The values in this table were calculated, not taken from elsewhere: surface energy, mean nearest-neighbour distance, minimum direct gap and ionisation energy for 15 films with (010) faces, from r2SCAN runs in VASP.

```
crystal,crystal structure,film,surface energy (J/m²),mean nearest-neighbour distance (Å),minimum direct gap (eV),ionisation energy (eV)
Sr3P4(010),Fdd2,8.6 Å,0.6,2.58,1.3,3.24
YSc2AlInN5(010),Imm2,9.2 Å,1.0,2.18,1.3,3.92
ScOF(010),P2_1/c,5.1 Å,2.2,1.96,3.1,3.97
GaIn3Sb2As2(010),Cm,11.0 Å,0.5,2.60,0.8,4.90
In3SbAsP(010),Imm2,4.4 Å,0.4,2.58,1.3,4.97
Al3SbPN(010),Cm,7.3 Å,0.6,2.07,1.4,5.20
Al2InSb2As(010),Cm,4.4 Å,0.5,2.52,1.7,5.38
In4AsP3(010),Cm,6.3 Å,0.6,2.54,1.5,5.62
ZrHfSe4(010),P2_1/m,4.0 Å,0.3,2.53,1.9,6.24
MgZn2O3(010),Imm2,14.5 Å,1.2,1.94,2.1,6.30
RbK2Cl3(010),Immm,9.5 Å,0.1,3.17,5.6,6.42
HfSiO4(010),Cmmm,16.4 Å,1.5,1.84,2.0,7.32
SnSiO4(010),P2_12_12,9.8 Å,1.1,1.76,2.6,7.38
TiO2(010),Pbca,13.8 Å,1.2,1.87,2.7,8.12
CaF2(010),Pmc2_1,12.5 Å,0.8,2.25,6.4,8.29
```

The minimum direct gap ranged from 0.8 eV for GaIn3Sb2As2(010) up to 6.4 eV for CaF2(010). There was a general tendency for a higher ionisation energy to go with a larger minimum direct gap. In4AsP3(010) and ScOF(010) did not fit this. The ionisation energy of In4AsP3(010) was higher (5.62 eV against 3.97 eV), but its minimum direct gap was smaller, 1.5 eV against 3.1 eV. A close pair in ionisation energy was MgZn2O3(010) and RbK2Cl3(010), at 6.30 eV and 6.42 eV. Their minimum direct gap was not close at all: 2.1 eV and 5.6 eV. For the 5 crystals that contain indium, the minimum direct gap averaged 1.3 eV, compared with 2.9 eV for the remaining ones.